For 18 crystals of space group P4mm, formation energy, density and minimum optical phonon frequency were calculated with PET-OMAD-S in UPET and are tabulated below.

```
crystal     formation energy (eV/atom)  density (g/cm³)  min. optical phonon at Γ (cm⁻¹)
ScAlIn2N4                       −0.663             6.55                             −155
TiAlPt2                         −0.829            12.48                               80
MgZrOs2C4                        0.369             9.50                               75
SrZn2AsP                        −0.556             4.60                               73
NaTi2PC                         −0.417             2.86                              107
Hf2TiMoN4                       −1.515            10.88                              −56
Ge2Sn2SeS                       −0.054             6.23                              −83
TiTaV2Ge2                       −0.544             8.92                               97
InAuSn2                         −0.061             9.80                               30
Li2PbBiSb                       −0.109             6.64                               28
Zn2PbSbP                         0.079             6.63                               25
Ti2CuRu                         −0.218             7.70                              151
TiAlAg2                         −0.165             7.49                               93
W3MoSi5Ge3                      −0.323             9.99                               77
Ti2HgN2                         −0.968             6.79                              −30
Hf2Si2PCl                       −0.930             8.04                              100
MgTaOs2C4                        0.562            11.36                              −25
Ti2CdN2                         −0.939             4.97                               35
```

In this set, the formation energy does not follow the density in any clear way. With 12.48 g/cm³, TiAlPt2 tops the table in density. At the bottom is NaTi2PC, with 2.86 g/cm³.

Frequencies listed as negative are imaginary. Their presence means the structure is not stable in this form.